The following table collects calculated values of the density of states near the Fermi level and maximum shift of a host atom for 8 point defects in crystals that contain lanthanum. Each value was obtained with PBE, as implemented in Quantum ESPRESSO.

| crystal | crystal structure | defect | DOS within 0.4 eV of the Fermi level (states/eV per atom) | max. shift of a host atom (Å) |
|---|---|---|---|---|
| La4BiSb | I4mm | Bi vacancy, cell of 29 atoms | 1.352 | 0.057 |
| LaAu2 | Imma | Au vacancy, cell of 23 atoms | 0.745 | 0.228 |
| LaAl3Au | I4mm | La interstitial, cell of 26 atoms | 0.378 | 0.810 |
| LaFeSi | P4/nmm | Si vacancy, cell of 23 atoms | 1.080 | 0.113 |
| LaSe | rock salt | La interstitial, cell of 33 atoms | 0.615 | 0.383 |
| KLaAl8 | C2/m | Al vacancy (site 1 of 4), cell of 29 atoms | 0.352 | 0.500 |
| LaIn3 | Cu3Au type | In-on-La antisite, cell of 32 atoms | 0.545 | 0.044 |
| LaNi2P2 | I4/mmm | P vacancy, cell of 24 atoms | 0.534 | 0.346 |

The maximum shift of a host atom ranges from 0.044 Å for the In-on-La antisite in LaIn3 to 0.810 Å for the La interstitial in LaAl3Au. Crystals with a higher density of states near the Fermi level tend to have a smaller maximum shift of a host atom. The Au vacancy in LaAu2 and the In-on-La antisite in LaIn3 run against this tendency. The Au vacancy in LaAu2 has the higher density of states near the Fermi level (0.745 states/eV per atom against 0.545 states/eV per atom), yet its maximum shift of a host atom is larger (0.228 Å against 0.044 Å).